This table collects calculated maximum shift of a host atom and density of states near the Fermi level for 6 fluorine interstitials. The calculations were carried out in the unnamed plane-wave code with PBE.

```json
[
  {"crystal": "BaCaGa4P4", "crystal structure": "P-3m1", "defect": "F interstitial, cell of 31 atoms", "max. shift of a host atom (Å)": 0.23, "DOS within 0.4 eV of the Fermi level (states/eV per atom)": 0.1},
  {"crystal": "Sn", "crystal structure": "diamond", "defect": "F interstitial, cell of 33 atoms", "max. shift of a host atom (Å)": 0.41, "DOS within 0.4 eV of the Fermi level (states/eV per atom)": 0.1},
  {"crystal": "Ca3Cu2Cl2O4", "crystal structure": "I4/mmm", "defect": "F interstitial, cell of 45 atoms", "max. shift of a host atom (Å)": 0.45, "DOS within 0.4 eV of the Fermi level (states/eV per atom)": 0.2},
  {"crystal": "ZnSiSb2", "crystal structure": "R3m", "defect": "F interstitial, cell of 29 atoms", "max. shift of a host atom (Å)": 1.26, "DOS within 0.4 eV of the Fermi level (states/eV per atom)": 0.2},
  {"crystal": "Fe2TeO6", "crystal structure": "P4_2/mnm", "defect": "F interstitial, cell of 37 atoms", "max. shift of a host atom (Å)": 0.70, "DOS within 0.4 eV of the Fermi level (states/eV per atom)": 0.3},
  {"crystal": "CoO", "crystal structure": "R-3m", "defect": "F interstitial, cell of 29 atoms", "max. shift of a host atom (Å)": 0.99, "DOS within 0.4 eV of the Fermi level (states/eV per atom)": 0.8}
]
```

The 3 crystals that contain oxygen have a mean density of states near the Fermi level of 0.4 states/eV per atom, whereas the others have a mean of 0.1 states/eV per atom. On the whole, crystals with a larger maximum shift of a host atom also have a higher density of states near the Fermi level, although the pattern is not perfect. The F interstitial in ZnSiSb2 and the F interstitial in Fe2TeO6 are a case where the tendency fails, since the F interstitial in ZnSiSb2 has the larger maximum shift of a host atom (1.26 Å compared with 0.70 Å) but a density of states near the Fermi level that is lower (0.2 states/eV per atom compared with 0.3 states/eV per atom).